15 crystals that contain zinc are listed below with their volume per atom and maximum zone-centre phonon frequency without LO shift. All values were calculated with MACE-MPA-0 in MACE.

```
crystal	structure	volume per atom (Å³)	max. phonon at Γ, no LO shift (cm⁻¹)
ZnSnN2	P3m1	14.0	601
ZnCuPb2O6	R3	12.5	496
ZnSi2GeO7	C2	10.7	1045
ZnCuPb2O4	P4/mmm	16.3	714
ZnSn2PbO6	R3	13.1	657
ZnAlPt6	P4/mmm	15.1	196
MgZn3Se4	Pm	24.6	274
ZnPb2Se2S	I-4m2	32.7	220
Mg2ZnSe2S	I-4m2	24.7	316
HfZn4SnO8	P2/m	12.1	674
CaZn3O4	R3m	13.8	551
ZnS	zinc blende	20.2	251
Zn4SnSe5	R-3m	20.8	172
Zn3Sb2P4	P-43m	23.9	250
ZnCdCu2O4	Pmm2	10.9	459
```

Where the maximum zone-centre phonon frequency without LO shift is higher, the volume per atom is usually smaller. ZnCuPb2O4 has a higher maximum zone-centre phonon frequency without LO shift than ZnCdCu2O4 (714 cm⁻¹ against 459 cm⁻¹). Its volume per atom is nevertheless larger: 16.3 Å³ against 10.9 Å³. The mean maximum zone-centre phonon frequency without LO shift is 657 cm⁻¹ among the 7 crystals that contain oxygen and 285 cm⁻¹ among the others.